### Computed density, mean nearest-neighbour distance and band gap of selected crystals that contain selenium

Listed are 7 crystals that contain selenium together with their density, mean nearest-neighbour distance and band gap. The values were calculated in VASP with PBEsol. The mean atomic mass in the table is not a result of the calculations but follows directly from the chemical formula. With PBEsol, calculated band gaps tend to fall below measured values. Whether each of these crystals can actually be synthesized is not shown by such calculations. Some are known only as hypothetical structures.

```
crystal	structure	density (g/cm³)	mean nearest-neighbour distance (Å)	mean atomic mass (u)	band gap (eV)
K8TeSe3	Pm-3m	2.43	3.335	56.44	2.07
SnPb4Te4Se	R3m	8.00	3.150	153.69	0.36
Pb5TeSe4	C2/m	8.37	3.055	147.95	0.28
Cd4SnSe3S2	R-3m	6.55	2.775	86.94	0.00
AuSbSeS	Amm2	8.40	2.639	107.44	0.00
GaInCdSe4	P222	5.41	2.486	87.55	0.84
Zn3CdTe2SeS	Cm	5.47	2.468	84.35	0.69
```

A mean band gap of 0.23 eV is found for the 3 entries that contain sulfur, compared with 0.89 eV for the rest of the table. For most pairs of crystals in the table, the one with the larger band gap has the lower density. An exception is Pb5TeSe4 compared with Cd4SnSe3S2: its band gap is larger, 0.28 eV against 0.00 eV, yet its density, 8.37 g/cm³, is higher than the 6.55 g/cm³ of Cd4SnSe3S2.